Calculated mean nearest-neighbour distances of crystals that contain tin

This section reports mean nearest-neighbour distances of 17 crystals that contain tin, computed with r2SCAN in VASP. The mean atomic mass requires no calculation beyond the formula of each crystal.

| crystal | mean nearest-neighbour distance (Å) | mean atomic mass (u) |
|---|---|---|
| NiAg10PdSn4 (Fmm2) | 2.830 | 107.4 |
| V4Ge5Sn (I-4) | 2.428 | 68.6 |
| HgSn5Se6 (C2/m) | 2.949 | 105.7 |
| SnPbSeS (P4/mmm) | 2.998 | 109.2 |
| Sn4C3O (R-3m) | 2.358 | 65.9 |
| Si3Ge2SnC2 (Cm) | 2.096 | 46.5 |
| Zn3SnO4 (Cm) | 1.988 | 47.4 |
| TiTaSn2O6 (Fm-3m) | 2.157 | 56.2 |
| BaGa3Sn2 (P-3m1) | 2.949 | 97.3 |
| BeCdSn2As4 (I-42m) | 2.407 | 82.3 |
| Rb4Au7Sn2 (R-3m) | 2.939 | 150.6 |
| InCuSn (I4mm) | 2.837 | 99.0 |
| ZrSnO4 (Pmmm) | 2.081 | 45.7 |
| ZrSn3O8 (I-42m) | 2.019 | 47.9 |
| In4Ni5Sn (Cm) | 2.556 | 87.1 |
| GeSnSe4 (Imma) | 2.607 | 84.5 |
| SiSnC2 (P-4m2) | 1.986 | 42.7 |

SnPbSeS has the largest mean nearest-neighbour distance in this set (2.998 Å). The smallest value is that of SiSnC2 (1.986 Å). The mean atomic mass and the mean nearest-neighbour distance broadly rise together: a higher mean atomic mass usually comes with a larger mean nearest-neighbour distance. A counterexample is NiAg10PdSn4 against BaGa3Sn2: its mean atomic mass is higher (107.4 u against 97.3 u), but its mean nearest-neighbour distance of 2.830 Å is smaller than the 2.949 Å of BaGa3Sn2.